Using GPAW with LDA, formation energy and volume per atom were computed for 16 crystals that contain silicon, and these values make up the table below.

| crystal | structure | formation energy (eV/atom) | volume per atom (Å³) |
|---|---|---|---|
| LuTaSi2O8 | I-4m2 | −3.31 | 10.59 |
| TiSiO4 | I-4m2 | −3.15 | 9.87 |
| LuRu2Si2 | I4/mmm | −0.86 | 15.56 |
| NbPtSi | Pnma | −0.85 | 14.70 |
| CoSi | P2_13 | −0.76 | 10.37 |
| TiSiGe | C2/c | −0.58 | 14.33 |
| Ru4Si3Ge | R3 | −0.57 | 12.99 |
| VW2MoSi8 | P4/mmm | −0.49 | 12.95 |
| RuSi2 | fluorite | −0.28 | 14.68 |
| Ag2HgSiTe4 | I-42m | −0.06 | 29.43 |
| NbSiC2 | P6_3mc | 0.13 | 11.87 |
| SiSn2Pb | P-4m2 | 0.20 | 30.91 |
| Si3Ge6C | Cm | 0.21 | 19.05 |
| Si3Sn2C3 | P3m1 | 0.36 | 14.77 |
| SiC | rock salt | 0.42 | 8.11 |
| SiC3 | P-4m2 | 0.43 | 7.81 |

For this set, knowing volume per atom tells us little about formation energy.